Table of band gap and ionisation energy for films with (11-20) faces

We look at 11 films with (11-20) faces. The table gives their band gap and ionisation energy. The values were calculated in VASP with LAK. The crystal structures were relaxed beforehand with PBE.

| crystal | crystal structure | film | band gap (eV) | ionisation energy (eV) |
|---|---|---|---|---|
| BiSb(11-20) | R3m | 11.2 Å | 0.285 | 4.439 |
| Al2GaSb2As(11-20) | P3m1 | 6.4 Å | 0.474 | 5.138 |
| In2PN(11-20) | P3m1 | 5.8 Å | 0.820 | 5.427 |
| AlBAs2(11-20) | – | 9 Å, As at the surface | 0.847 | 5.200 |
| Al4InAs2P3(11-20) | R3m | 6.0 Å | 0.877 | 5.722 |
| Ga2SbAs(11-20) | P3m1 | 10.6 Å | 1.081 | 4.960 |
| SnPbTeSe(11-20) | R3m | 8.9 Å | 1.126 | 4.732 |
| Al2PN(11-20) | P3m1 | 8.7 Å | 1.779 | 5.372 |
| AlN(11-20) | wurtzite | 9.4 Å | 3.529 | 6.107 |
| Na3BrCl2(11-20) | P-6m2 | 8.0 Å | 4.887 | 6.995 |
| LiHF2(11-20) | R-3m | 9.1 Å | 8.170 | 9.291 |

Sort the crystals by ionisation energy. The band gap then mostly grows as well. So a higher ionisation energy tends to mean a larger band gap. In2PN(11-20) has a higher ionisation energy than SnPbTeSe(11-20) (5.427 eV against 4.732 eV). Yet its band gap is smaller: 0.820 eV against 1.126 eV. Of all the crystals, LiHF2(11-20) has the largest band gap. It is 8.170 eV. At the other end stands BiSb(11-20), with 0.285 eV.